## Change in volume per atom and distance to the site's neighbours of point defects in crystals that contain tungsten

Here I have collected change in volume per atom and distance to the site's neighbours for 6 point defects in crystals that contain tungsten. All values were calculated with MACE-MPA-0, using MACE.

```
crystal,crystal structure,defect,change in volume (%),mean distance to neighbours (Å)
W3Mo,Cmmm,16.7% Zr,4.1,2.86
W,bcc,"Hf-doped, cell of 32 atoms",1.0,2.79
W2Mo3N5,P-6m2,12.5% Hf,1.2,2.23
TaW2Si6,C2/m,"Hf-doped, cell of 27 atoms",1.6,2.69
WSi2,I4/mmm,"10% Sn, +2% biaxial strain in the (001) plane",1.8,2.73
ZnWO4,P2/c,"Cu-doped, cell of 24 atoms",-0.2,2.12
```

The largest distance to the site's neighbours in the table belongs to W3Mo with 16.7% Zr (2.86 Å), the smallest to Cu-doped ZnWO4 (2.12 Å). Broadly, a larger distance to the site's neighbours comes with a larger change in volume per atom in this table, although the pattern is not strict. Compare Hf-doped W and Hf-doped TaW2Si6: distance to the site's neighbours 2.79 Å and 2.69 Å, change in volume per atom 1.0 % and 1.6 %. Here the crystal with the larger distance to the site's neighbours has the smaller change in volume per atom, against the trend.